# Volume per atom and density of crystals that contain germanium: Calculated Values

The volume per atom and density of 13 crystals that contain germanium were computed in VASP at the PBE level and are listed here. The mean atomic mass is not a calculated result but follows from the formula.

| crystal | volume per atom (Å³) | mean atomic mass (u) | density (g/cm³) |
|---|---|---|---|
| Ge2Cl (P-3m1) | 29.0 | 60.2 | 3.45 |
| GeSb2Te4 (Cm) | 32.3 | 118.1 | 6.07 |
| GeSe2 (fluorite) | 24.4 | 76.9 | 5.23 |
| GeSe5 (P4) | 38.2 | 77.9 | 3.39 |
| SiGe5 (F-43m) | 19.9 | 65.2 | 5.46 |
| PtGe (Pmma) | 16.3 | 133.9 | 13.61 |
| WGe (P4/nmm) | 16.9 | 128.2 | 12.59 |
| GeSn (I4/mmm) | 24.3 | 95.7 | 6.55 |
| GeSb4Te7 (P-3m1) | 33.0 | 121.1 | 6.09 |
| Ga2Ge (I4/mmm) | 19.2 | 70.7 | 6.12 |
| CaGeF4 (Immm) | 22.9 | 31.4 | 2.29 |
| KGe3 (I-4m2) | 26.6 | 64.2 | 4.01 |
| ZrMoGe4 (F-43m) | 17.9 | 79.6 | 7.38 |

Of all entries, GeSe5 reaches the largest volume per atom (38.2 Å³) and PtGe the smallest (16.3 Å³). Crystals with a larger volume per atom mostly have a lower density. GeSb4Te7 and CaGeF4 run against this tendency: GeSb4Te7 has the larger volume per atom (33.0 Å³ against 22.9 Å³), yet its density is higher, 6.09 g/cm³ against 2.29 g/cm³. GeSb4Te7 takes up more volume per atom than CaGeF4 yet has the higher density. The explanation is its mean atomic mass of 121.1 u, against 31.4 u. Density is mean atomic mass divided by volume per atom, so heavier atoms can outweigh a larger volume.